# Table of minimum direct gap, volume per atom and density for crystals of space group P-3m1

The minimum direct gap, volume per atom and density in this table belong to 12 crystals of space group P-3m1 and result from calculations with rev-vdW-DF2 in Quantum ESPRESSO 7.5.

| crystal | minimum direct gap (eV) | volume per atom (Å³) | density (g/cm³) |
|---|---|---|---|
| Ga2SeS | 1.0 | 23.36 | 4.5 |
| Pb3Te2Se | 0.7 | 32.82 | 8.1 |
| GeAs4Te6S | 0.4 | 26.84 | 6.0 |
| BSe | 3.0 | 16.44 | 4.5 |
| ZrHf2S6 | 1.5 | 22.26 | 5.3 |
| HfSnS4 | 1.6 | 22.72 | 5.2 |
| BS | 3.2 | 13.88 | 2.6 |
| WMoTe3Se | 0.9 | 24.32 | 8.4 |
| Mg3H4O5 | 3.8 | 8.45 | 2.6 |
| BTe | 2.5 | 21.26 | 5.4 |
| Y2Ge2Te5 | 0.9 | 30.90 | 5.7 |
| CdGe2Br6 | 2.3 | 29.49 | 4.6 |

Only one element changes in BS 2.6 g/cm³, BSe 4.5 g/cm³, BTe 5.4 g/cm³, moving down its group, and each step raises the density. In general, a higher density goes with a smaller minimum direct gap in this table. The tendency breaks for BTe and Ga2SeS. With 5.4 g/cm³ against 4.5 g/cm³, the density of BTe is higher, yet its minimum direct gap (2.5 eV) is larger than that of Ga2SeS (1.0 eV). Averaged over the 5 crystals that contain tellurium, the density comes to 6.7 g/cm³. The other crystals give a mean of 4.2 g/cm³.